## Calculated Poisson's ratio, elastic constant C13 and elastic constant C12 of crystals that contain nitrogen

The Poisson's ratio, elastic constant C13 and elastic constant C12 of 8 crystals that contain nitrogen were calculated with PBE+D3(BJ) in VASP 6.6.1, and the results are collected in the following table.

\begin{tabular}{lrrr}
\hline
crystal & Poisson's ratio & C13 (GPa) & C12 (GPa) \\
\hline
ZnSiN2 (P3m1) & 0.2779 & 88.01 & 121 \\
InN (wurtzite) & 0.3205 & 82.14 & 100 \\
NbSbN2Cl2 (R3m) & 0.3333 & 29.38 & 44 \\
Zr2BrN2Cl (R3m) & 0.2985 & 16.47 & 74 \\
Zn2IN (P3m1) & 0.3598 & 13.35 & 41 \\
Zn2BrN (P3m1) & 0.3487 & 13.21 & 56 \\
AlBAsN (P-6m2) & 0.2602 & 5.25 & 144 \\
InBAsN (P-6m2) & 0.3224 & 4.77 & 148 \\
\hline
\end{tabular}

The Poisson's ratio is highest for Zn2IN, at 0.3598, and lowest for AlBAsN, at 0.2602. Broadly speaking, the crystals with a higher elastic constant C12 are those with a lower Poisson's ratio, though the link is a tendency rather than a rule. InBAsN and ZnSiN2 go against this tendency. InBAsN has the higher elastic constant C12 (148 GPa against 121 GPa), yet its Poisson's ratio is higher: 0.3224 against 0.2779.